**Calculated maximum atomic spin moment and maximum gap near the Fermi level for point defects in crystals that contain oxygen**

For 11 point defects in crystals that contain oxygen, the table gives the maximum atomic spin moment and maximum gap near the Fermi level as calculated with PBE in FLEUR. The calculations start from crystal structures that PBEsol has already relaxed.

\begin{tabular}{lrrrr}
\hline
crystal & crystal structure & defect & max. spin moment of an atom (μB) & max. gap near the Fermi level (eV) \\
\hline
Mg2ZnO3 & Immm & Zn vacancy, +1.5\% biaxial strain in the (001) plane, cell of 29 atoms & 0.159 & 3.213 \\
Sr2HfTiO6 & I4/m & 16.7\% N & 0.483 & 1.672 \\
Mg5CdO6 & C2/m & Mg vacancy (site 2 of 3), cell of 23 atoms & 0.233 & 3.091 \\
HfTi3O8 & P2/m & 12.5\% Cl & 0.310 & 2.017 \\
Ca3MnO4 & C2/m & 8.33\% Sc, +0.5\% biaxial strain in the (010) plane & 4.318 & 0.878 \\
SiGeO4 & Cmmm & 25\% N, +1\% biaxial strain in the (001) plane & 0.571 & 1.207 \\
Li2MnO2 & P-3m1 & 25\% N & 4.260 & 0.520 \\
KLaO2 & R-3m & Ba-doped, cell of 28 atoms & 0.096 & 3.860 \\
Sn3PbO8 & Cmmm & Sn vacancy (site 1 of 2), cell of 23 atoms & 0.545 & 0.442 \\
Ba5SrO6 & C2/m & Ba vacancy (site 1 of 3), cell of 23 atoms & 0.244 & 2.802 \\
Ga2O3 & R-3c & 25\% Cd & 0.163 & 2.004 \\
\hline
\end{tabular}

Of all entries, Ba-doped KLaO2 shows the largest maximum gap near the Fermi level (3.860 eV), while the Sn vacancy in Sn3PbO8 shows the smallest maximum gap near the Fermi level (0.442 eV). The maximum gap near the Fermi level and the maximum atomic spin moment mostly move in opposite directions in this table. The tendency fails for Ca3MnO4 with 8.33% Sc against the Sn vacancy in Sn3PbO8: the maximum gap near the Fermi level of Ca3MnO4 with 8.33% Sc is larger (0.878 eV versus 0.442 eV), and still its maximum atomic spin moment is larger (4.318 μB versus 0.545 μB).